The volume per atom, formation energy and minimum direct gap given here for 9 crystals that contain sulfur are results of PBE+D3(BJ) calculations run in VASP.

| crystal | structure | volume per atom (Å³) | formation energy (eV/atom) | minimum direct gap (eV) |
|---|---|---|---|---|
| Au2WS4 | P-42m | 24.011 | −0.2139 | 0.9 |
| AlAsSe2S2 | P-4 | 26.000 | −0.3740 | 1.2 |
| In8Te2Se5S | Pm | 30.736 | −0.4220 | 0.3 |
| SiSeS | P3m1 | 19.286 | −0.5086 | 1.4 |
| Ga5InS6 | Cm | 22.180 | −0.6914 | 1.4 |
| NaBiS2 | Fdd2 | 22.715 | −0.8661 | 1.0 |
| AlCuS2 | I-42d | 18.099 | −0.8761 | 1.9 |
| ScAuSeS | Pmm2 | 19.833 | −1.0245 | 0.8 |
| Zr5SeS9 | P3m1 | 22.049 | −1.6291 | 1.0 |

The highest formation energy in the table belongs to Au2WS4, at −0.2139 eV/atom, and the lowest to Zr5SeS9, at −1.6291 eV/atom. In general, the formation energy is higher where the volume per atom is larger. In8Te2Se5S has a larger volume per atom than Au2WS4, 30.736 Å³ against 24.011 Å³. Its formation energy is nevertheless lower, −0.4220 eV/atom against −0.2139 eV/atom. Ga5InS6 and Zr5SeS9 have nearly the same volume per atom (22.180 Å³ and 22.049 Å³) but clearly different formation energies (−0.6914 eV/atom and −1.6291 eV/atom).